# Longitudinal speed of sound, formation energy and volume per atom for a set of crystals that contain silicon

The table lists the longitudinal speed of sound, formation energy and volume per atom of 8 crystals that contain silicon, calculated with MACE-MPA-0 in MACE 0.3.16.

```
crystal     structure  longitudinal speed of sound (km/s)  formation energy (eV/atom)  volume per atom (Å³)
TiWSi2          P-6m2                                4.79                     −0.2203                 14.65
SiGe11           P3m1                                5.16                      0.0053                 23.09
Cd2SiSnN4          Pc                                5.70                     −0.1705                 14.11
BaZrAl4Si4       P2/m                                5.73                     −0.2017                 20.88
CoNiRuSi6        I4mm                                6.60                     −0.4033                 13.82
TiWMoSi3         Amm2                                6.76                     −0.3372                 14.20
Ti2SiGe        Pmc2_1                                6.85                     −0.6652                 15.37
ScAlSi2O7          C2                                8.87                     −3.1589                 10.76
```

The highest longitudinal speed of sound in the table belongs to ScAlSi2O7, at 8.87 km/s, and the lowest longitudinal speed of sound to TiWSi2, at 4.79 km/s. On the whole, the formation energy and the longitudinal speed of sound move in opposite directions, with a higher formation energy mostly matching a lower longitudinal speed of sound. The tendency does not hold for Cd2SiSnN4 and TiWSi2. Although Cd2SiSnN4 has a higher formation energy, −0.1705 eV/atom compared with −0.2203 eV/atom, its longitudinal speed of sound of 5.70 km/s is higher than the 4.79 km/s of TiWSi2.